## Calculated densities of states near the Fermi level across crystals that contain calcium

The table lists the densities of states near the Fermi level of 9 crystals that contain calcium, which we calculate with LAK in VASP 6.6.1. The crystal structures stem from an earlier PBE relaxation. Unlike the other columns, the mean atomic mass depends only on the formula.

```json
[
  {"crystal": "CaPt5", "structure": "P6/mmm", "mean atomic mass (u)": 169.25, "DOS within 0.2 eV of the Fermi level (states/eV per atom)": 0.6},
  {"crystal": "CaSi2", "structure": "I4_1/amd", "mean atomic mass (u)": 32.08, "DOS within 0.2 eV of the Fermi level (states/eV per atom)": 0.2},
  {"crystal": "SrCaNb2O6", "structure": "P4/mmm", "mean atomic mass (u)": 40.95, "DOS within 0.2 eV of the Fermi level (states/eV per atom)": 0.3},
  {"crystal": "Ca2ZnPt", "structure": "Amm2", "mean atomic mass (u)": 85.15, "DOS within 0.2 eV of the Fermi level (states/eV per atom)": 0.5},
  {"crystal": "Ca2TiTaO6", "structure": "P4/mmm", "mean atomic mass (u)": 40.50, "DOS within 0.2 eV of the Fermi level (states/eV per atom)": 0.2},
  {"crystal": "CaCdSn2", "structure": "P4/mmm", "mean atomic mass (u)": 97.48, "DOS within 0.2 eV of the Fermi level (states/eV per atom)": 0.4},
  {"crystal": "CaCu5", "structure": "P6/mmm", "mean atomic mass (u)": 59.63, "DOS within 0.2 eV of the Fermi level (states/eV per atom)": 0.4},
  {"crystal": "Ca2TiSbO6", "structure": "P4/mmm", "mean atomic mass (u)": 34.58, "DOS within 0.2 eV of the Fermi level (states/eV per atom)": 0.1},
  {"crystal": "Ca2GaAuO4", "structure": "P4/mmm", "mean atomic mass (u)": 51.36, "DOS within 0.2 eV of the Fermi level (states/eV per atom)": 0.1}
]
```

The mean density of states near the Fermi level reaches 0.2 states/eV per atom among the 4 crystals that contain oxygen and 0.4 states/eV per atom among the rest. Where the density of states near the Fermi level is higher, the mean atomic mass is usually higher too. One exception involves CaSi2 and Ca2GaAuO4. The density of states near the Fermi level of CaSi2 is higher (0.2 states/eV per atom against 0.1 states/eV per atom), but its mean atomic mass is lower (32.08 u against 51.36 u).